Here we compare 8 sulfur-doped crystals that contain phosphorus. For each, the table gives the distance to the site's neighbours and change in volume per atom. These were calculated with PBE, using GPAW.

```
crystal	crystal structure	defect	mean distance to neighbours (Å)	change in volume (%)
Cs2Rb2PCl	R-3m	S-doped, cell of 24 atoms	3.57	-1.8
Sc2PBr3	P4/mmm	S-doped, cell of 24 atoms	2.77	-0.2
Li3P	P6_3/mmc	S-doped, cell of 24 atoms	2.69	-0.6
In2AsP	Cm	S-doped, cell of 24 atoms	2.69	1.3
In4AsP3	Amm2	S-doped, cell of 32 atoms	2.66	0.4
TaNb2AsP2	Cm	S-doped, cell of 36 atoms	2.56	-0.2
SrCuP	P6_3/mmc	S-doped, cell of 24 atoms	2.51	0.2
Al3AsP2	Cm	S-doped, cell of 24 atoms	2.45	-1.6
```

The change in volume per atom is largest for S-doped In2AsP (1.3 %). It is smallest for S-doped Cs2Rb2PCl (-1.8 %). In this table, knowing the change in volume per atom of a crystal tells us little about its distance to the site's neighbours.